### Results for aluminium-doped crystals: substitution energy, change in volume per atom and distance to the site's neighbours

For 12 aluminium-doped crystals, the table gives the substitution energy, change in volume per atom and distance to the site's neighbours. These are calculated values, obtained with PET-OMAD-S in UPET.

| crystal | crystal structure | defect | substitution energy (eV) | change in volume (%) | mean distance to neighbours (Å) |
|---|---|---|---|---|---|
| ScZr2InN4 | R3m | Al-doped, cell of 32 atoms | −2.46 | −2.078 | 2.1632 |
| GaInAsN | I2_12_12_1 | Al-doped, cell of 32 atoms | −1.16 | −1.849 | 2.2168 |
| Si3Sn | R-3m | Al-doped, cell of 32 atoms | 0.00 | −1.078 | 2.4167 |
| Cd4Te3Se | Pm | Al-doped, cell of 32 atoms | 0.14 | −0.671 | 2.5648 |
| GaIn3N4 | P3m1 | Al-doped, cell of 32 atoms | −1.56 | −0.478 | 1.9810 |
| W | bcc | Al-doped, cell of 32 atoms | 0.20 | −0.281 | 2.7519 |
| Ge | P6_3/mmc | Al-doped, cell of 32 atoms | 0.23 | 0.289 | 2.4383 |
| Si3Ge4C | R3m | Al-doped, cell of 32 atoms | −1.22 | 0.404 | 2.3504 |
| Lu2Zn17 | R-3m | Al-doped, cell of 38 atoms | 0.10 | 0.419 | 2.5990 |
| Ni4SiGe | Pmn2_1 | Al-doped, cell of 24 atoms | 0.14 | 0.453 | 2.4742 |
| SiGe3 | R-3m | Al-doped, cell of 32 atoms | 0.30 | 0.709 | 2.4286 |
| ScRh3B | Pm-3m | Al-doped, cell of 35 atoms | 3.01 | 3.550 | 2.2381 |

If you sort the crystals by change in volume per atom, the substitution energy mostly increases along with it, though a few crystals break the pattern. Compare Al-doped Si3Ge4C and Al-doped Cd4Te3Se. The change in volume per atom is larger for Al-doped Si3Ge4C (0.404 % against −0.671 %), but the substitution energy of Al-doped Si3Ge4C is lower (−1.22 eV against 0.14 eV), contrary to the trend. A second exception is Al-doped Lu2Zn17 against Al-doped W: Al-doped Lu2Zn17 has the larger change in volume per atom (0.419 % against −0.281 %), yet its substitution energy of 0.10 eV is lower than the 0.20 eV of Al-doped W. Of all the crystals listed, Al-doped ScRh3B has the highest substitution energy (3.01 eV) and Al-doped ScZr2InN4 the lowest (−2.46 eV).